**Crystals that contain copper: calculated formation energy, density and volume per atom**

The table below lists the formation energy, density and volume per atom of 10 crystals that contain copper, as calculated with LDA in SIESTA. The mean atomic mass is not a calculated result. It follows directly from the chemical formula.

| crystal | formation energy (eV/atom) | density (g/cm³) | volume per atom (Å³) | mean atomic mass (u) |
|---|---|---|---|---|
| LiCu2F4 (spinel) | −1.96 | 4.6 | 10.825 | 30.0 |
| Al6CoCu4Ru (P2/m) | −0.22 | 6.1 | 13.161 | 48.0 |
| MgV3Cu3Pd (P4mm) | 0.09 | 7.7 | 12.796 | 59.3 |
| CuGeSeS (Pm) | −0.18 | 5.6 | 18.380 | 61.8 |
| AlCuAg (Imma) | −0.16 | 8.0 | 13.704 | 66.1 |
| Cs2CuCl4 (I4/mmm) | −1.69 | 4.1 | 27.255 | 67.3 |
| Co2CuAg3 (P2/m) | 0.41 | 10.4 | 13.470 | 84.2 |
| Cu2Pt (cubic Laves) | −0.03 | 14.7 | 12.104 | 107.4 |
| Cu3Ag3Au2 (P4mm) | 0.00 | 13.2 | 14.282 | 113.5 |
| CuAuPt4Sn2 (Amm2) | −0.22 | 16.6 | 15.965 | 159.8 |

In general, crystals with a higher mean atomic mass also have a higher density, although the relation is not strict. One exception is Cs2CuCl4, compared with Al6CoCu4Ru. Although the mean atomic mass of Cs2CuCl4 is higher (67.3 u against 48.0 u), its density (4.1 g/cm³) is lower than that of Al6CoCu4Ru (6.1 g/cm³). Cs2CuCl4 is less dense than Al6CoCu4Ru although its atoms are heavier. The reason is that they take up more room, with a volume per atom of 27.255 Å³ against 13.161 Å³. The density ranges from 4.1 g/cm³ for Cs2CuCl4 to 16.6 g/cm³ for CuAuPt4Sn2.